**Calculated band gap, effective hole mass, formation energy and effective electron mass across crystals that contain oxygen**

For 13 crystals that contain oxygen, the table gives the band gap, effective hole mass, formation energy and effective electron mass that the unnamed code yields at the LDA level.

| crystal | structure | band gap (eV) | hole mass (mₑ) | formation energy (eV/atom) | electron mass (mₑ) |
|---|---|---|---|---|---|
| LiBiSO | P4/nmm | 1.488 | 0.9 | -1.314 | 0.26 |
| RbVCrO6 | Imma | 0.716 | 0.9 | -2.182 | 0.50 |
| MgZrAl2O6 | R32 | 3.847 | 0.9 | -3.345 | 0.65 |
| SrHfAl2O6 | I-42m | 3.202 | 1.0 | -3.422 | 1.11 |
| SrTiAl2O6 | I-42m | 1.436 | 1.0 | -3.218 | 1.26 |
| LaLuAl2O6 | I-42m | 3.781 | 1.0 | -3.649 | 0.70 |
| LiScO2 | P6_3/mmc | 3.871 | 1.1 | -3.143 | 0.59 |
| ThSiO4 | I4_1/amd | 5.029 | 1.2 | -3.704 | 1.16 |
| BaCaHf2O6 | P4mm | 3.406 | 1.7 | -3.635 | 0.53 |
| YInCdO4 | R3m | 1.055 | 1.8 | -2.242 | 0.20 |
| LaScNb2O8 | C2 | 3.236 | 1.9 | -3.402 | 1.35 |
| Ta3SbO10 | Pmm2 | 1.510 | 1.9 | -2.723 | 0.61 |
| ZrTi3O8 | Cmmm | 1.966 | 2.4 | -3.459 | 0.93 |

Of all entries, ThSiO4 has the largest band gap, at 5.029 eV, and RbVCrO6 has the smallest, at 0.716 eV. A larger band gap tends to go with a lower formation energy in this set. LiScO2 and ZrTi3O8 run against this tendency: LiScO2 has the larger band gap of the two (3.871 eV against 1.966 eV), yet its formation energy, -3.143 eV/atom, is higher than that of ZrTi3O8, -3.459 eV/atom. A band gap of 1.488 eV for LiBiSO and 1.510 eV for Ta3SbO10 puts the two close together, but the formation energy sets them apart: -1.314 eV/atom against -2.723 eV/atom.